For each of 15 point defects in crystals that contain carbon, we calculated the distance to the site's neighbours, density of states near the Fermi level and change in volume per atom with PBEsol, using GPAW 26.7.0, and the results are collected in the table below.

```
crystal     crystal structure                      defect  mean distance to neighbours (Å)  DOS within 0.4 eV of the Fermi level (states/eV per atom)  change in volume (%)
Zr3HfC4                 Pm-3m   W-doped, cell of 32 atoms                            2.242                                                       0.20                -1.478
Zr2CN                    R-3m  Ta-doped, cell of 28 atoms                            2.247                                                       0.26                -1.044
ZrC                 rock salt   P-doped, cell of 32 atoms                            2.462                                                       0.18                 2.518
TaSiSnC                  Pmm2                      25% Al                            2.967                                                       0.41                 2.193
VWC2                     Pmm2                     6.25% B                            2.192                                                       0.69                 0.613
Si3GeSnC3                P3m1                     8.33% N                            2.084                                                       0.21                 0.334
V3WC4                   Pm-3m                     6.25% B                            2.165                                                       0.54                 0.496
TiMoC                    P3m1                       25% O                            2.124                                                       0.50                -0.554
Nb4InC3              P6_3/mmc                    12.5% Zr                            2.304                                                       0.26                 1.471
Re2C                 P6_3/mmc                    6.25% Ag                            2.296                                                       0.36                 0.944
Si7Ge4SnC4               P3m1                    14.3% Ga                            2.095                                                       0.14                 2.075
Si3Ge3SnC                  Pm                    16.7% As                            2.504                                                       0.18                 0.324
Si5C                    P-6m2  Al-doped, cell of 36 atoms                            2.362                                                       0.17                 0.303
Si3Ge5Sn3C               P3m1   P-doped, cell of 36 atoms                            2.431                                                       0.19                -0.420
Si2GeC                     Cm                       25% N                            2.115                                                       0.15                 5.339
```

If you compare the change in volume per atom with the density of states near the Fermi level crystal by crystal, no clear trend appears. At one end of the range is Si2GeC with 25% N, whose change in volume per atom is largest in the table at 5.339 %, and at the other end is W-doped Zr3HfC4, whose change in volume per atom is smallest, at -1.478 %.